Crystals that contain hafnium: band gap, density and volume per atom

Calculations with r2SCAN+rVV10 in the unnamed code gave the band gap, density and volume per atom of 6 crystals that contain hafnium, which are collected in this table. The mean atomic mass in the table was not a result of the calculations but followed from the formula.

```
crystal   structure  band gap (eV)  density (g/cm³)  volume per atom (Å³)  mean atomic mass (u)
HfSn3O8       I-42m            2.5            8.150                 11.25                  55.2
HfNi2Si2     I4/mmm            0.0            8.825                 13.25                  70.4
Hf3SnO8       I-42m            4.4            9.739                 11.11                  65.2
HfN       NiAs type            0.0           13.859                 11.53                  96.2
HfO2       P4_2/nmc            5.2           10.606                 10.99                  70.2
HfSnO4       I4_1/a            3.8            8.909                 11.22                  60.2
```

Crystals with a larger band gap mostly had a smaller volume per atom.